## Crystals that contain nitrogen: minimum direct gaps

The table lists the minimum direct gaps of 18 crystals that contain nitrogen, calculated with G0W0@LDA in ABINIT. All structures were first relaxed using PBEsol. The mean atomic mass is fixed by the formula and is not an output of the calculations.

| crystal | minimum direct gap (eV) | mean atomic mass (u) |
|---|---|---|
| BN (zinc blende) | 10.94 | 12 |
| AlN (zinc blende) | 5.79 | 20 |
| ZnBe2N2 (P-3m1) | 5.08 | 22 |
| ScAl2N3 (P3m1) | 4.24 | 23 |
| ScAlN2 (P3m1) | 4.52 | 25 |
| Sc2AlN3 (P-3m1) | 3.00 | 26 |
| ZnSiN2 (P3m1) | 2.03 | 30 |
| Li2SnN2 (P-3m1) | 3.35 | 32 |
| Sc2GaN3 (P-3m1) | 3.12 | 34 |
| ScGaN2 (P3m1) | 3.31 | 36 |
| Sc2InN3 (P-3m1) | 3.34 | 41 |
| ZrNF (half-Heusler) | 5.21 | 41 |
| YGaN2 (P3m1) | 2.02 | 47 |
| AlIn2N3 (P3m1) | 0.94 | 50 |
| SnNF (half-Heusler) | 1.04 | 51 |
| YN (rock salt) | 1.27 | 51 |
| NaSnN (P6_3mc) | 1.97 | 52 |
| Au4BrN (P-43m) | 1.88 | 147 |

Of all the entries, BN has the largest minimum direct gap, at 10.94 eV. The smallest is that of AlIn2N3, at 0.94 eV. On the whole, the mean atomic mass is lower where the minimum direct gap is larger. The tendency does not hold for ZrNF and Sc2AlN3. Although ZrNF has the larger minimum direct gap of the two (5.21 eV, 3.00 eV), its mean atomic mass of 41 u is higher than the 26 u of Sc2AlN3. In the series Sc2AlN3 3.00 eV, Sc2GaN3 3.12 eV, Sc2InN3 3.34 eV, only one element changes, going down a group, and the minimum direct gap rises at each step.